Computed minimum direct gap, formation energy and mean nearest-neighbour distance across crystals that contain phosphorus

Each of the 14 crystals that contain phosphorus in the table was calculated with PBEsol in Quantum ESPRESSO, and the columns give the resulting minimum direct gap, formation energy and mean nearest-neighbour distance.

```
crystal,structure,minimum direct gap (eV),formation energy (eV/atom),mean nearest-neighbour distance (Å)
AlPO4,P2_1,5.6,-2.70,1.57
NbPO5,Pnma,2.4,-2.58,1.64
ScGaP2O8,P-4,5.0,-2.53,1.60
MgSiP2O8,Amm2,3.6,-2.36,1.59
GaPO4,C222_1,4.6,-2.19,1.59
SrCa2PN,P4/mmm,0.3,-1.02,2.57
AlPS4,I-4,2.5,-0.59,2.09
Al5GaP6,P31m,2.1,-0.54,2.36
CsInP2S6,Imm2,1.6,-0.50,2.28
NiP2,C2/c,0.3,-0.43,2.18
Ga7AsP6,R3m,1.3,-0.39,2.36
NaSnP,P6_3mc,1.2,-0.31,2.71
SiSnPb2P4,I-4,0.6,0.07,2.44
B2SbP,R3m,1.5,0.12,2.03
```

The mean nearest-neighbour distance ranges from 1.57 Å for AlPO4 to 2.71 Å for NaSnP. Crystals with a larger mean nearest-neighbour distance mostly have a smaller minimum direct gap, though not without exception. Al5GaP6 has a larger mean nearest-neighbour distance than NiP2 (2.36 Å against 2.18 Å), yet its minimum direct gap is larger: 2.1 eV against 0.3 eV.